# Computed band gap and ionisation energy of films that contain magnesium

Below are 12 films that contain magnesium. Their band gap and ionisation energy come from calculations with PBEsol, run in GPAW.

| crystal | crystal structure | film | band gap (eV) | ionisation energy (eV) |
|---|---|---|---|---|
| KMg3Tl2Bi3(100) | – | 7 Å, Tl at the surface | 0.25 | 4.47 |
| Mg2ZnCdO4(001) | – | 12 Å, Cd at the surface | 0.51 | 4.54 |
| MgScSe2I(100) | I-4m2 | 8.5 Å | 0.79 | 5.14 |
| MgSnPbSe3(11-20) | P3m1 | 8.3 Å | 1.12 | 4.78 |
| Mg2AsI(11-20) | P3m1 | 4.1 Å | 1.33 | 5.10 |
| MgS2(11-20) | R-3m | 3.9 Å | 1.69 | 5.63 |
| MgZnO2(010) | – | 11 Å, Mg at the surface | 1.73 | 5.21 |
| MgCdSe2(11-20) | P3m1 | 10.7 Å | 1.85 | 5.92 |
| Mg2ZnS3(11-20) | P-3m1 | 3.6 Å | 1.97 | 5.50 |
| MgV2O6(010) | C2/m | 6.9 Å | 2.62 | 7.60 |
| MgZn3S4(11-20) | P3m1 | 9.6 Å | 2.71 | 6.15 |
| MgSiO3(100) | Pnma | 4.9 Å | 3.37 | 5.99 |

- Most crystals with a higher ionisation energy also have a larger band gap. This is a tendency, not a strict rule.
- Not every pair fits. Compare MgV2O6(010) (ionisation energy 7.60 eV, band gap 2.62 eV) with MgSiO3(100) (ionisation energy 5.99 eV, band gap 3.37 eV). The ionisation energy is higher for MgV2O6(010), and yet the band gap is smaller.
- MgCdSe2(11-20) has an ionisation energy of 5.92 eV and MgSiO3(100) one of 5.99 eV, so the two are nearly equal in this respect. Their band gap tells a different story: 1.85 eV for MgCdSe2(11-20), 3.37 eV for MgSiO3(100).